Calculated linear thermal expansion coefficient at 300 K, elastic constant C44 and lattice parameter c of crystals of space group P3m1 that contain hydrogen

Calculations with PBEsol in VASP were carried out for 13 crystals of space group P3m1 that contain hydrogen. The table gives the resulting linear thermal expansion coefficient at 300 K, elastic constant C44 and lattice parameter c.

```
crystal  linear thermal expansion at 300 K (×10⁻⁶/K)  C44 (GPa)  c (Å)
CaGaSnH                                         17.1       30.1  4.817
SrGaSnH                                         15.5       32.8  5.021
CaGaGeH                                         15.8       39.4  4.659
CaGaSiH                                         14.4       41.0  4.630
CaAlSiH                                         14.5       41.5  4.554
SrGaGeH                                         14.6       42.0  4.866
SrAlGeH                                         14.0       43.1  4.840
BaGaGeH                                         13.4       43.6  5.088
SrGaSiH                                         13.3       44.2  4.847
SrAlSiH                                         13.0       44.7  4.799
BaAlSiH                                         11.4       44.8  5.101
BaGaSiH                                         12.3       45.6  5.088
CaGeBH                                          10.2       62.5  4.499
```

The highest elastic constant C44 in the table belongs to CaGeBH (62.5 GPa), the lowest to CaGaSnH (30.1 GPa). Crystals with a higher elastic constant C44 tend to have a smaller linear thermal expansion coefficient at 300 K, although the relation is not strict. One departure from the trend concerns SrGaGeH and CaGaSiH. With an elastic constant C44 of 42.0 GPa, SrGaGeH lies above CaGaSiH at 41.0 GPa, but its linear thermal expansion coefficient at 300 K, 14.6 ×10⁻⁶/K, is larger than that of CaGaSiH, 14.4 ×10⁻⁶/K. Averaged over the 8 crystals that contain gallium, the elastic constant C44 is 39.8 GPa. For the others, the average is 47.3 GPa.